### Crystals of space group P-4m2: elastic constant C13 and mean nearest-neighbour distance

Listed below are 6 crystals of space group P-4m2 together with their elastic constant C13 and mean nearest-neighbour distance. All values were calculated with WC using GPAW.

```
crystal  C13 (GPa)  mean nearest-neighbour distance (Å)
AlInAs2      50.29                               2.5104
GaAlSb2      39.84                               2.6531
Al2SbAs      47.01                               2.5321
GaBP2        75.84                               2.1119
Si3Ge        58.38                               2.3704
InAlSb2      38.17                               2.7070
```

For all crystals, the ranking by mean nearest-neighbour distance is found to be the ranking by elastic constant C13 turned around. The highest elastic constant C13 in the table is found for GaBP2 (75.84 GPa), the lowest for InAlSb2 (38.17 GPa).